# Calculated ionisation energy, electron affinity and band gap of films with (110) faces

The data set covers 15 films with (110) faces. For each of them it gives the ionisation energy, electron affinity and band gap, calculated with LDA using GPAW. All structures were first relaxed with PBE, and these relaxed structures were used here.

```
crystal        crystal structure                    film  ionisation energy (eV)  electron affinity (eV)  band gap (eV)
Al2B5N7(110)                   –  9 Å, Al at the surface                    3.10                     2.9          0.236
AlN(110)             zinc blende                  10.9 Å                    5.86                     3.3          2.535
Pb5Se3S2(110)               C2/m                   8.2 Å                    4.76                     3.8          0.975
CdTe(110)            zinc blende                   4.7 Å                    5.64                     3.8          1.811
ZnS(110)             zinc blende                   7.7 Å                    6.31                     4.1          2.229
InCuSe2(110)               I-42d                   4.2 Å                    5.34                     4.2          1.183
GaCuS2(110)                I-42d                   9.5 Å                    5.46                     4.3          1.121
InP(110)             zinc blende                  10.5 Å                    5.31                     4.4          0.956
GaSb(110)            zinc blende                  11.0 Å                    4.74                     4.4          0.357
AlP(110)             zinc blende                   7.8 Å                    5.93                     4.6          1.367
CdS(110)             zinc blende                   6.3 Å                    6.13                     4.6          1.560
BN(110)                        –   9 Å, B at the surface                    6.82                     4.7          2.149
InAs(110)            zinc blende                  13.1 Å                    5.05                     4.7          0.371
HfSiO4(110)                F-43m                  11.7 Å                    5.84                     5.0          0.820
ZnGeP2(110)                I-42d                   5.8 Å                    5.61                     5.3          0.278
```

Of all entries, BN(110) has the highest ionisation energy (6.82 eV) and Al2B5N7(110) the lowest (3.10 eV). A higher ionisation energy usually goes with a larger band gap in this table, with some exceptions. Not every pair follows this. ZnGeP2(110) has a higher ionisation energy than Pb5Se3S2(110), 5.61 eV against 4.76 eV, yet its band gap is smaller: 0.278 eV against 0.975 eV.